### Computed maximum atomic spin moment, outward shift of the neighbours, gap between filled and empty levels and defect formation energy for germanium vacancies

We computed the maximum atomic spin moment, outward shift of the neighbours, gap between filled and empty levels and defect formation energy of 14 germanium vacancies at the PBEsol level in the unnamed code, and the table gathers the values.

\begin{tabular}{lrrrrrr}
\hline
crystal & crystal structure & defect & max. spin moment of an atom (μB) & mean outward shift of neighbours (Å) & gap between filled and empty levels (eV) & defect formation energy (eV) \\
\hline
Ge2SnN4 & P2\_1/m & Ge vacancy (site 1 of 2), cell of 27 atoms & 0.6 & 0.107 & 0.00 & 9.22 \\
Ge15Sn & P3m1 & Ge vacancy (site 3 of 15), cell of 47 atoms & 0.0 & -0.451 & 0.00 & 2.22 \\
Si3Ge3N8 & P-6 & Ge vacancy, cell of 41 atoms & 0.7 & 0.031 & 0.06 & 9.38 \\
Si2Ge3SnN8 & R3m & Ge vacancy, cell of 27 atoms & 0.5 & 0.143 & 0.00 & 7.43 \\
ZrHfGe2O8 & I-4 & Ge vacancy (site 1 of 2), cell of 23 atoms & 0.6 & 0.178 & 0.21 & 11.32 \\
ZrHfTiGeO8 & I-4 & Ge vacancy, cell of 59 atoms & 0.6 & 0.204 & 0.36 & 11.52 \\
GeO2 & P3\_121 & Ge vacancy, cell of 26 atoms & 0.8 & -0.207 & 0.34 & 12.07 \\
LiGe2N3 & Cmc2\_1 & Ge vacancy, cell of 35 atoms & 1.0 & 0.134 & 0.09 & 9.03 \\
SiGe4SnN8 & R3m & Ge vacancy (4-fold site), cell of 27 atoms & 0.6 & 0.125 & 0.00 & 8.26 \\
MgGa2GeN4 & I-4 & Ge vacancy, cell of 39 atoms & 0.6 & 0.357 & 0.19 & 9.08 \\
Sr3GeO5 & P-43m & Ge vacancy, cell of 35 atoms & 0.6 & 0.395 & 0.66 & 10.25 \\
SiGe5N8 & Cc & Ge vacancy (site 3 of 5), cell of 27 atoms & 0.6 & 0.088 & 0.00 & 9.45 \\
SiGe3Sn2N8 & R3m & Ge vacancy, cell of 27 atoms & 0.6 & 0.146 & 0.00 & 7.17 \\
ScNbGe2O8 & I-4 & Ge vacancy (site 1 of 2), cell of 23 atoms & 0.6 & 0.103 & 0.05 & 10.57 \\
\hline
\end{tabular}

Crystals with a higher defect formation energy tend to have a larger gap between filled and empty levels as well, though not necessarily without exceptions. One departure concerns the Ge vacancy in SiGe5N8 and the Ge vacancy in LiGe2N3. With 9.45 eV, the Ge vacancy in SiGe5N8 has a higher defect formation energy than the Ge vacancy in LiGe2N3 with 9.03 eV, but its gap between filled and empty levels is smaller: 0.00 eV compared with 0.09 eV. The 5 crystals that contain oxygen have a mean gap between filled and empty levels of 0.32 eV, compared with 0.04 eV for the rest.